Crystals of three elements compared by elastic constant C12 and elastic constant C33

Here are 11 crystals of three elements with their elastic constant C12 and elastic constant C33, all calculated with r2SCAN in VASP 6.6.1.

```json
[
  {"crystal": "HfTiC2", "structure": "P4/mmm", "C12 (GPa)": 137.8, "C33 (GPa)": 530},
  {"crystal": "InAgO", "structure": "P4/mmm", "C12 (GPa)": 79.0, "C33 (GPa)": 215},
  {"crystal": "Y2PN", "structure": "P4/mmm", "C12 (GPa)": 65.2, "C33 (GPa)": 243},
  {"crystal": "AgBiO2", "structure": "R-3m", "C12 (GPa)": 63.5, "C33 (GPa)": 206},
  {"crystal": "AlB2As3", "structure": "P3m1", "C12 (GPa)": 42.2, "C33 (GPa)": 273},
  {"crystal": "Cd2TeSe", "structure": "I-42d", "C12 (GPa)": 40.2, "C33 (GPa)": 58},
  {"crystal": "AgSbS2", "structure": "R3m", "C12 (GPa)": 39.2, "C33 (GPa)": 138},
  {"crystal": "SrMg2P2", "structure": "P-3m1", "C12 (GPa)": 34.2, "C33 (GPa)": 109},
  {"crystal": "In3SbAs2", "structure": "P3m1", "C12 (GPa)": 34.2, "C33 (GPa)": 99},
  {"crystal": "Pb2SeS", "structure": "R-3m", "C12 (GPa)": 29.9, "C33 (GPa)": 83},
  {"crystal": "Al2SbAs", "structure": "P-4m2", "C12 (GPa)": 24.5, "C33 (GPa)": 100}
]
```

Of all the crystals here, HfTiC2 comes out with the highest elastic constant C12 (137.8 GPa), while Al2SbAs has the lowest (24.5 GPa). On the whole, the elastic constant C12 rises with the elastic constant C33: where the elastic constant C33 is higher, the elastic constant C12 tends to be higher too. Against this tendency, Al2SbAs has a higher elastic constant C33 than Cd2TeSe (100 GPa against 58 GPa) and yet a lower elastic constant C12 (24.5 GPa against 40.2 GPa). Of the crystals in the table, 3 contain antimony. Their mean elastic constant C12 is 32.6 GPa, against 61.5 GPa for the others.